## Calculated maximum atomic spin moment, outward shift of the neighbours, defect formation energy and maximum shift of a host atom for antimony vacancies in crystals that contain antimony

We calculated maximum atomic spin moment, outward shift of the neighbours, defect formation energy and maximum shift of a host atom for 6 antimony vacancies in crystals that contain antimony. All values come from PBE calculations carried out in the unnamed plane-wave code.

\begin{tabular}{lrrrrrr}
\hline
crystal & crystal structure & defect & max. spin moment of an atom (μB) & mean outward shift of neighbours (Å) & defect formation energy (eV) & max. shift of a host atom (Å) \\
\hline
GaIn2SbAs2 & P3m1 & Sb vacancy (next to 3 Ga and 1 In), cell of 35 atoms & 0.072 & -0.69 & 2.061 & 2.939 \\
BSb & zinc blende & Sb vacancy, cell of 31 atoms & 0.108 & 0.17 & 5.941 & 0.170 \\
FeSb3 & Im-3 & Sb vacancy, cell of 31 atoms & 1.517 & 0.10 & 2.050 & 0.342 \\
CrSb2 & I4/mcm & Sb vacancy, cell of 23 atoms & 2.510 & 0.11 & 1.194 & 0.162 \\
FeSbO4 & I-4m2 & Sb vacancy, cell of 35 atoms & 3.565 & 0.21 & 6.146 & 0.580 \\
EuOs4Sb12 & Im-3 & Sb vacancy, cell of 33 atoms & 6.811 & 0.19 & 2.547 & 0.276 \\
\hline
\end{tabular}

Of all the entries, the Sb vacancy in FeSbO4 reaches the highest defect formation energy and the Sb vacancy in CrSb2 the lowest, with 6.146 eV and 1.194 eV respectively. There is a general tendency for a higher defect formation energy to go with a larger outward shift of the neighbours. A departure from this pattern is seen for the Sb vacancy in GaIn2SbAs2 and the Sb vacancy in CrSb2. Their defect formation energies are 2.061 eV and 1.194 eV, so the Sb vacancy in GaIn2SbAs2 has the higher defect formation energy, but the outward shifts of the neighbours are -0.69 Å and 0.11 Å, so the outward shift of the neighbours of the Sb vacancy in GaIn2SbAs2 is smaller. The Sb vacancy in GaIn2SbAs2 and the Sb vacancy in FeSb3 have nearly the same defect formation energy (2.061 eV and 2.050 eV), yet their outward shifts of the neighbours differ clearly: -0.69 Å and 0.10 Å.

All defects considered here are neutral. Their energies refer to atoms exchanged with the pure elements.